Calculations with SevenNet-0+D3(BJ) in SevenNet give the defect formation energy and maximum shift of a host atom of 12 point defects in crystals that contain sulfur, collected in the table below.

| crystal | crystal structure | defect | defect formation energy (eV) | max. shift of a host atom (Å) |
|---|---|---|---|---|
| Ga4SeS3 | Imm2 | S-on-Se antisite, cell of 32 atoms | -0.3 | 0.028 |
| Sn2Se3S | P3m1 | S-on-Se antisite (site 1 of 3), cell of 24 atoms | -0.2 | 0.048 |
| Ga2In2Se3S | P3m1 | Se-on-S antisite, +1% biaxial strain in the (0001) plane, cell of 32 atoms | 0.1 | 0.049 |
| ZrHf3S8 | P-3m1 | H interstitial, cell of 37 atoms | 0.4 | 0.132 |
| Bi4Te3S3 | P2/m | Bi-on-Te antisite (6-fold site), cell of 30 atoms | 0.8 | 0.044 |
| GeS2 | Ibam | S vacancy, −2.4% biaxial strain in the (001) plane, cell of 35 atoms | 0.8 | 0.288 |
| PtS2 | CdI2 type | S vacancy, cell of 26 atoms | 1.0 | 0.127 |
| SnS2 | CdI2 type | S interstitial, cell of 28 atoms | 1.8 | 0.784 |
| Ga2NiS4 | – | Ga vacancy, sheet, cell of 27 atoms | 2.1 | 0.439 |
| W4Se3S5 | Pm | W interstitial, cell of 25 atoms | 2.4 | 1.053 |
| Cd3Hg2Se2S3 | R3m | Se vacancy (next to 4 Cd), cell of 39 atoms | 2.5 | 0.646 |
| W3MoSe5S3 | P3m1 | S vacancy (site 2 of 3), cell of 35 atoms | 3.5 | 0.142 |

As a rule, maximum shift of a host atom and defect formation energy rise together in this table. Not every pair fits. With a maximum shift of a host atom of 0.784 Å, the S interstitial in SnS2 is ahead of the S vacancy in W3MoSe5S3 at 0.142 Å, but its defect formation energy of 1.8 eV is lower than the 3.5 eV of the S vacancy in W3MoSe5S3. The W interstitial in W4Se3S5 tops the list for maximum shift of a host atom with 1.053 Å, while the S-on-Se antisite in Ga4SeS3 comes last with 0.028 Å.